This table reports the volume per atom and density of 10 crystals of space group I-4m2, calculated with MACE-MPA-0 using MACE. Mean atomic masses were obtained from the formulas and are not outputs of the calculations.

| crystal | volume per atom (Å³) | density (g/cm³) | mean atomic mass (u) |
|---|---|---|---|
| AlIn4As5 | 28.297 | 5.052 | 86.1 |
| Al2InSb2As | 29.262 | 4.608 | 81.2 |
| In5AsP2N2 | 22.297 | 5.503 | 73.9 |
| ZrHfTi2N4 | 10.899 | 8.027 | 52.7 |
| ZrHf2SiO8 | 12.320 | 6.787 | 50.4 |
| Ga2CuPS2 | 19.856 | 4.155 | 49.7 |
| MgZn2S3 | 21.163 | 3.286 | 41.9 |
| MgCuPCl | 19.117 | 3.350 | 38.6 |
| FeNiB2 | 7.777 | 7.268 | 34.0 |
| ZrSi2GeO8 | 10.466 | 4.601 | 29.0 |

There is a general tendency for the mean atomic mass to be higher where the volume per atom is larger. One deviation concerns MgZn2S3 and ZrHfTi2N4, where the volume per atom is larger for MgZn2S3 (21.163 Å³, compared with 10.899 Å³ for ZrHfTi2N4) but the mean atomic mass of MgZn2S3 (41.9 u) is lower than that of ZrHfTi2N4 (52.7 u).

On average, crystals that contain indium (3 of them) show a volume per atom of 26.619 Å³, and the others one of 14.514 Å³. Of all entries, FeNiB2 has the smallest volume per atom at 7.777 Å³, whereas Al2InSb2As reaches 29.262 Å³, the largest volume per atom listed.